A table of band gap, volume per atom and Young's modulus for crystals that contain tin

Below are calculated values of the band gap, volume per atom and Young's modulus for 9 crystals that contain tin, obtained with optB88-vdW in CP2K.

```
crystal,structure,band gap (eV),volume per atom (Å³),Young's modulus (GPa)
SnPbTeS,P4/mmm,0.0,31.523,65.0
GeSn2Te2Se,P-3m1,0.2,30.555,72.5
Si2Ge3Sn,Imm2,0.2,24.473,107.6
Hf2SnS6,C2/m,0.5,22.932,57.0
TaSnS4,P2/m,0.0,22.486,60.5
TiPdSn,half-Heusler,0.5,20.273,116.5
SrSnO3,cubic perovskite,0.8,13.987,222.5
CaSnO3,cubic perovskite,1.2,13.486,212.7
MgSnO3,cubic perovskite,0.8,13.121,187.6
```

On the whole, crystals with a higher Young's modulus also tend to have a larger band gap, although the trend is not without exceptions. SnPbTeS and Hf2SnS6 go against this tendency: with a Young's modulus of 65.0 GPa, SnPbTeS exceeds Hf2SnS6 (57.0 GPa) in this respect, yet its band gap, 0.0 eV, is smaller than that of Hf2SnS6, 0.5 eV. Of all the crystals listed, SrSnO3 has the highest Young's modulus (222.5 GPa) and Hf2SnS6 the lowest (57.0 GPa). Along MgSnO3 187.6 GPa, CaSnO3 212.7 GPa, SrSnO3 222.5 GPa, with only one element changing down its group, the Young's modulus goes up each time.